For 11 crystals of space group P-6m2, the elastic constant C44, maximum zone-centre phonon frequency without LO shift and elastic constant C13 were computed at the PBE level in VASP and are listed here. Whether all of these crystals can actually be made was not shown by the calculations, and some exist only on paper.

```
crystal     C44 (GPa)  max. phonon at Γ, no LO shift (cm⁻¹)  C13 (GPa)
In3BrCl2          6.7                                 151.7      16.39
CsBa2AsCl2        7.5                                 160.5       9.50
Pd2TeSe           7.3                                 173.4      81.59
NaLiHg            5.6                                 248.5      11.56
AlGaIn2S6        37.8                                 417.7      42.50
Ca3ZnO4          59.3                                 575.7      56.92
TaVN2           227.9                                 627.1     131.75
GaInBi2O6        66.0                                 637.0     114.77
Nb3CN2          156.7                                 653.6     118.20
HfTiN2           97.2                                 664.9     112.14
HfNbC2          145.3                                 669.8     179.89
```

In most cases, the crystals with the higher elastic constant C13 also showed the higher elastic constant C44. In3BrCl2 and CsBa2AsCl2 went against the tendency. The elastic constant C13 was higher for In3BrCl2 (16.39 GPa) than for CsBa2AsCl2 (9.50 GPa), while the elastic constant C44 of In3BrCl2 (6.7 GPa) was lower than that of CsBa2AsCl2 (7.5 GPa). The highest elastic constant C13 in the table was found for HfNbC2, at 179.89 GPa. The lowest elastic constant C13 was that of CsBa2AsCl2, at 9.50 GPa. Averaged over the 3 crystals that contain nitrogen, the elastic constant C13 was 120.70 GPa. For the remaining crystals the mean was 64.14 GPa.